Here we look at 9 crystals of space group R3m. Their density, mean nearest-neighbour distance and maximum atomic spin moment were calculated with PBEsol, using the unnamed plane-wave code, and are given in the table.

```
crystal     density (g/cm³)  mean nearest-neighbour distance (Å)  max. spin moment of an atom (μB)
Mn3Cd2Te5               5.3                                2.719                               4.3
CoRu3Mo3               11.1                                2.667                               0.8
MnCdSeS                 6.0                                2.628                               4.1
NiPd2Pt                14.1                                2.598                               0.8
MnHgSeS                 7.5                                2.572                               2.5
MnZnSeS                 5.6                                2.560                               4.0
Co3Ni3Ir               11.6                                2.451                               1.7
TiTaCo8Cu2             10.0                                2.422                               1.0
Hf2VMo2N5              10.8                                2.127                               0.3
```

- Looking at the maximum atomic spin moment, the two ends are Mn3Cd2Te5 (4.3 μB) and Hf2VMo2N5 (0.3 μB).
- When we compare the density with the maximum atomic spin moment, we see that a higher density usually comes with a smaller maximum atomic spin moment.
- One case that goes against this is Co3Ni3Ir compared with Hf2VMo2N5. With a density of 11.6 g/cm³ against 10.8 g/cm³, Co3Ni3Ir has the higher density, but its maximum atomic spin moment of 1.7 μB is larger than the 0.3 μB of Hf2VMo2N5.
- The 4 crystals that contain manganese have a mean maximum atomic spin moment of 3.7 μB, compared with 0.9 μB for the others.